Listed below are the elastic constant C12, elastic constant C33 and maximum zone-centre phonon frequency without LO shift of 15 crystals of space group P4/mmm. All values were obtained from calculations with EAM in LAMMPS 22 Jul 2025.

```
crystal    C12 (GPa)  C33 (GPa)  max. phonon at Γ, no LO shift (cm⁻¹)
FeCu3           62.8     149.04                                   277
Cu5Ag           69.5     164.63                                   250
Al6CuAg         69.9     140.81                                   286
CuPt2W         104.3     216.39                                   200
FePd           105.9     202.19                                   243
CoCu9Pt2       135.0     187.63                                   285
Co3PdPt2       145.5     247.26                                   251
CoNi6Pd        146.4     216.37                                   302
TaAl5CuW       148.8     133.65                                   302
FeCoNi5Pt      156.5     207.65                                   308
Fe2Ni5Pt       158.3     203.02                                   301
Co9PdPt2       169.4     225.90                                   278
Fe2CoPt5       171.9     299.38                                   227
Fe3Co4Pt       193.8     255.46                                   328
NiPt2W         214.1     291.07                                   210
```

Of the crystals listed, NiPt2W has the highest elastic constant C12, at 214.1 GPa, and FeCu3 the lowest, at 62.8 GPa. A higher elastic constant C12 tends to go with a higher elastic constant C33 in this table. TaAl5CuW and CuPt2W run against this tendency. Although TaAl5CuW has the higher elastic constant C12 (148.8 GPa, compared with 104.3 GPa for CuPt2W), its elastic constant C33 of 133.65 GPa is lower than the 216.39 GPa of CuPt2W. Similarly, the tendency is not reproduced in the comparison of Fe2Ni5Pt with Co3PdPt2. Of the two, Fe2Ni5Pt has the higher elastic constant C12 (158.3 GPa, compared with 145.5 GPa for Co3PdPt2), while its elastic constant C33 (203.02 GPa) is lower than that of Co3PdPt2 (247.26 GPa). The mean elastic constant C12 is 98.4 GPa among the 6 crystals that contain copper and 162.4 GPa among those that do not. The elastic constant C12 is nearly the same for Co9PdPt2 and Fe2CoPt5, at 169.4 GPa and 171.9 GPa. Their elastic constant C33, however, is 225.90 GPa and 299.38 GPa.